UPET was used with PET-OMat-S to calculate the mean nearest-neighbour distance, basal-plane lattice thermal conductivity at 300 K and density of the 12 crystals that contain lanthanum tabulated below. The mean atomic mass is not a calculated result. It follows directly from the chemical formula.

| crystal | structure | mean nearest-neighbour distance (Å) | basal-plane lattice thermal conductivity at 300 K (W/(m K)) | mean atomic mass (u) | density (g/cm³) |
|---|---|---|---|---|---|
| LaAlO3 | R-3c | 2.035 | 6.2 | 42.78 | 6.376 |
| NaLi2LaBi2 | P-3m1 | 3.002 | 2.5 | 98.96 | 6.251 |
| La2Se3 | P-3m1 | 3.006 | 0.9 | 102.95 | 5.606 |
| LaCuO2 | R-3m | 1.974 | 11.4 | 58.61 | 5.325 |
| La2S3 | P-3m1 | 2.882 | 1.7 | 74.80 | 4.621 |
| KLaO2 | R-3m | 2.576 | 5.1 | 52.50 | 4.593 |
| NaLaSe2 | R-3m | 3.048 | 3.2 | 79.96 | 4.583 |
| RbLaSe2 | R-3m | 3.164 | 2.6 | 95.58 | 4.569 |
| KLaTe2 | R-3m | 3.338 | 2.5 | 108.30 | 4.529 |
| LaVO4 | I4_1/amd | 1.868 | 5.2 | 42.31 | 4.502 |
| KLaSe2 | R-3m | 3.128 | 4.2 | 83.99 | 4.235 |
| LaCl3 | P6_3/m | 2.957 | 1.4 | 61.31 | 3.729 |

On the whole, mean atomic mass and basal-plane lattice thermal conductivity at 300 K move in opposite directions: where the mean atomic mass is higher, the basal-plane lattice thermal conductivity at 300 K tends to be lower. The trend does not hold for RbLaSe2 and LaCl3. Although RbLaSe2 has the higher mean atomic mass of the two (95.58 u versus 61.31 u), its basal-plane lattice thermal conductivity at 300 K of 2.6 W/(m K) is higher than that of LaCl3 (1.4 W/(m K)). LaCuO2 has the highest basal-plane lattice thermal conductivity at 300 K of all entries, at 11.4 W/(m K). At the other end is La2Se3, with 0.9 W/(m K).